Here we look at 7 point defects in crystals that contain zirconium. For each one, the table gives the change in volume per atom and distance to the site's neighbours as calculated with PBE+D3(BJ) using VASP 6.6.1.

| crystal | crystal structure | defect | change in volume (%) | mean distance to neighbours (Å) |
|---|---|---|---|---|
| ZrSe2 | CdI2 type | 25% Sb | −1.1 | 3.022 |
| ZrHf2Te2Se4 | C2/m | 12.5% Sb | −0.6 | 2.884 |
| ZrHfSe3S3 | Pm | P-doped, cell of 32 atoms | −0.4 | 2.740 |
| ZrSnSe3S | P3m1 | As-doped, −1% biaxial strain in the (0001) plane, cell of 24 atoms | −2.4 | 2.709 |
| ZrS2 | CdI2 type | Cl-doped, cell of 27 atoms | 0.1 | 2.689 |
| ZrBr3 | P6_3/mcm | Hf-doped, cell of 24 atoms | −0.2 | 2.663 |
| ZrHf2S6 | P-3m1 | Cl-doped, cell of 36 atoms | −0.2 | 2.646 |

One trend stands out: when the distance to the site's neighbours is larger, the change in volume per atom is in most cases smaller. Looking closely, ZrHf2Te2Se4 with 12.5% Sb and As-doped ZrSnSe3S do not fit the pattern. The distance to the site's neighbours is 2.884 Å for ZrHf2Te2Se4 with 12.5% Sb and 2.709 Å for As-doped ZrSnSe3S, while the change in volume per atom is −0.6 % for ZrHf2Te2Se4 with 12.5% Sb and −2.4 % for As-doped ZrSnSe3S, so the change in volume per atom of ZrHf2Te2Se4 with 12.5% Sb is larger. Splitting the table into two groups helps. Those that contain selenium, 4 crystals in all, average −1.1 % in change in volume per atom, compared with −0.1 % for the rest.